## Table of minimum direct gap and ionisation energy for sheets that contain zirconium

Using GPAW with LDA, minimum direct gap and ionisation energy were computed for 10 sheets that contain zirconium, and these values make up the table below. The crystal structures used here had previously been relaxed with PBE+D3(BJ).

| crystal | form | minimum direct gap (eV) | ionisation energy (eV) |
|---|---|---|---|
| ZrTiN2Cl2 | single layer | 1.553 | 7.076 |
| ZrHf2S6 | 4 layers | 1.438 | 6.470 |
| ZrS2 | 3 layers | 1.395 | 6.523 |
| ZrHfS4 | 3 layers | 0.862 | 6.492 |
| ZrHf2Se3S3 | single layer | 0.598 | 5.921 |
| ZrHf2Se4S2 | single layer | 0.518 | 5.797 |
| ZrHfSe3S | single layer | 0.454 | 5.848 |
| Zr2HfSe6 | single layer | 0.362 | 5.644 |
| Zr2Se3S | single layer | 0.330 | 5.793 |
| ZrHfSe4 | 2 layers | 0.220 | 5.667 |

Reading down the column, ZrTiN2Cl2 has the largest minimum direct gap, 1.553 eV, and ZrHfSe4 the smallest, 0.220 eV. Minimum direct gap and ionisation energy tend to move together here, a larger minimum direct gap mostly coming with a higher ionisation energy. Compare ZrHf2S6 with ZrS2. With 1.438 eV against 1.395 eV, ZrHf2S6 has the larger minimum direct gap, and still its ionisation energy is lower: 6.470 eV against 6.523 eV. If only the 6 crystals that contain selenium are taken, the mean minimum direct gap is 0.414 eV. Without them it is 1.312 eV.